# Table of change in volume per atom and distance to the site's neighbours, point defects in crystals that contain nitrogen

The table gives change in volume per atom and distance to the site's neighbours of 8 point defects in crystals that contain nitrogen. These are calculated values, obtained with PET-OMAD-S in UPET 0.3.1.

```
crystal     crystal structure                                          defect  change in volume (%)  mean distance to neighbours (Å)
Al2GaInN4                 R3m                      Zn-doped, cell of 32 atoms                  -1.9                            1.994
In2AsN                   P3m1                                        16.7% Cd                  -0.3                            2.278
ScN                      R-3m  6.25% O, +2% biaxial strain in the (111) plane                  -0.1                            2.312
W3Mo2N5                    Cm                                        16.7% Ta                   0.6                            2.185
TaNb2V3N6               P-6m2                                         16.7% C                   0.9                            2.195
Zr5C2N3                  R-3m                       S-doped, cell of 40 atoms                   1.8                            2.453
HfN                 rock salt                       P-doped, cell of 32 atoms                   3.4                            2.412
Hf3Ti2MoN6                 Pm                                        16.7% Cl                   9.9                            2.529
```

Sorting by change in volume per atom roughly sorts by distance to the site's neighbours too. A larger change in volume per atom mostly means a larger distance to the site's neighbours. Compare W3Mo2N5 with 16.7% Ta and In2AsN with 16.7% Cd. Change in volume per atom: 0.6 % and -0.3 %. Distance to the site's neighbours: 2.185 Å and 2.278 Å. So W3Mo2N5 with 16.7% Ta has the larger change in volume per atom but the smaller distance to the site's neighbours. Hf3Ti2MoN6 with 16.7% Cl has the largest change in volume per atom in the table, at 9.9 %. Zn-doped Al2GaInN4 has the smallest, at -1.9 %.